Calculated values (SevenNet-l3i5, SevenNet) of the elastic constant C13, elastic constant C44 and bulk modulus for 9 crystals that contain hydrogen follow. No calculation lies behind the mean atomic mass. The formula fixes it.

```
crystal    structure  mean atomic mass (u)  C13 (GPa)  C44 (GPa)  bulk modulus (GPa)
La2HSe2F       P-6m2                    76         36      36.87               73.89
La2HS2F        P-6m2                    60         39      33.38               78.47
ZrH2          I4/mmm                    31        123      23.27              139.98
MgGaHC        P4/mmm                    27         95      39.87              134.47
Na2HCl          R-3m                    21         13      12.09               22.64
MgScHC        P4/mmm                    21         38      81.23              119.68
ZnGeH6           R-3                    18         19      15.31               25.14
Li3AgH4F8       R-3m                    18         31       5.86               41.56
KBe2BH2O3        R32                    13         20      16.52               57.78
```

The tendency is clear but not strict: a higher elastic constant C13 usually means a higher bulk modulus. La2HS2F and MgScHC do not fit. The elastic constant C13 is higher for La2HS2F (39 GPa against 38 GPa), while the bulk modulus of La2HS2F is lower (78.47 GPa against 119.68 GPa). Of all entries, ZrH2 has the highest elastic constant C13, at 123 GPa, and Na2HCl the lowest, at 13 GPa.